## Table of mean nearest-neighbour distance and surface energy for films that contain silicon

Below are mean nearest-neighbour distance and surface energy for 10 films that contain silicon. All numbers come from MACE-MPA-0 calculations run in MACE 0.3.16.

| crystal | crystal structure | film | mean nearest-neighbour distance (Å) | surface energy (J/m²) |
|---|---|---|---|---|
| SiC(11-20) | R-3m | 10.8 Å | 1.71 | 1.85 |
| ZnSiN2(11-20) | R-3m | 8.5 Å | 1.86 | 0.89 |
| MoSiC2(11-20) | P6_3mc | 7.7 Å | 1.89 | 2.13 |
| Co2SiGe(001) | P2_1 | 13.5 Å | 2.30 | 1.73 |
| CoPtSi4(101) | P4/mmm | 9.6 Å | 2.34 | 1.20 |
| PtSi(010) | Pnma | 7.2 Å | 2.40 | 1.46 |
| TiIrSi2(010) | Pmc2_1 | 14.0 Å | 2.41 | 1.57 |
| LaCoSi(100) | P4/nmm | 4.0 Å | 2.44 | 1.19 |
| WMo2Si6(001) | C222 | 13.2 Å | 2.54 | 2.03 |
| SrAlSi(11-20) | P-6m2 | 6.4 Å | 2.73 | 0.91 |

No clear relation between surface energy and mean nearest-neighbour distance shows up in this table. Between SiC(11-20) (1.71 Å) and SrAlSi(11-20) (2.73 Å) lies the whole spread of mean nearest-neighbour distance in this table.